Sheets that contain oxygen: energy above the bulk and mean nearest-neighbour distance

We have now calculated the energy above the bulk and mean nearest-neighbour distance for 9 sheets that contain oxygen, using MACE-MPA-0+D3(BJ) in MACE, and the results are collected in the table.

| crystal | form | energy above the bulk (J/m²) | mean nearest-neighbour distance (Å) |
|---|---|---|---|
| Hg2SiO4 | 2 layers | 0.7 | 1.76 |
| Hg6Si2O7 | 2 layers | 1.2 | 1.85 |
| ZnSn3O4 | single layer | 0.5 | 2.10 |
| PbO | 4 layers | 0.5 | 2.27 |
| Sn3PbO4 | single layer | 0.6 | 2.21 |
| Ge2CO2 | 2 layers | 0.8 | 1.86 |
| CeZrS2O2 | single layer | 0.3 | 2.37 |
| BiBrO | single layer | 0.4 | 2.63 |
| CeSO | single layer | 0.3 | 2.46 |

As a rough rule here, the larger the mean nearest-neighbour distance, the lower the energy above the bulk. BiBrO and CeZrS2O2 go against this. The mean nearest-neighbour distance of BiBrO is larger (2.63 Å versus 2.37 Å), but its energy above the bulk, 0.4 J/m², is higher than the 0.3 J/m² of CeZrS2O2. With a mean nearest-neighbour distance of 1.85 Å for Hg6Si2O7 and 1.86 Å for Ge2CO2, the two are close, yet the energy above the bulk is 1.2 J/m² for Hg6Si2O7 and 0.8 J/m² for Ge2CO2.